Below are the maximum atomic spin moment, mean nearest-neighbour distance and work function of 11 films that contain nickel. All values come from calculations with PBEsol in GPAW.

```
crystal         crystal structure                     film  max. spin moment of an atom (μB)  mean nearest-neighbour distance (Å)  work function (eV)
FeNiB(110)                   Fmmm                    7.1 Å                              2.70                                 2.04               4.644
Fe5Ni2(110)                     –  14 Å, Ni at the surface                              2.46                                 2.39               4.865
CrNiAs2(11-20)                  –   7 Å, Cr at the surface                              1.13                                 2.39               4.593
NiCu(11-20)                  R-3m                    6.2 Å                              0.50                                 2.39               4.664
Co2NiGe(110)              Heusler                    7.9 Å                              1.10                                 2.40               4.938
Fe3Co2Ni(100)                Cmmm                    7.6 Å                              2.90                                 2.40               4.892
CeNi2As2(100)              I4/mmm                    8.0 Å                              0.58                                 2.43               4.161
MnFeNiPd(110)                P4mm                    3.8 Å                              3.76                                 2.43               4.652
CoNi2(0001)             CdI2 type                   18.0 Å                              1.75                                 2.44               5.034
MnNi(110)               CsCl type                   10.1 Å                              3.58                                 2.45               4.752
Fe2Ni3(111)                     –  10 Å, Fe at the surface                              2.38                                 2.45               5.328
```

The largest maximum atomic spin moment belongs to MnFeNiPd(110), at 3.76 μB. The smallest maximum atomic spin moment belongs to NiCu(11-20), at 0.50 μB. Sorting the crystals by mean nearest-neighbour distance leaves the maximum atomic spin moment without any clear order, so the two appear unrelated in this set. Among the crystals, 5 contain iron. Their mean maximum atomic spin moment is 2.84 μB, while the other crystals have a mean of 1.44 μB. Although CrNiAs2(11-20) and Fe3Co2Ni(100) are nearly equal in mean nearest-neighbour distance, 2.39 Å against 2.40 Å, they differ clearly in maximum atomic spin moment, 1.13 μB against 2.90 μB.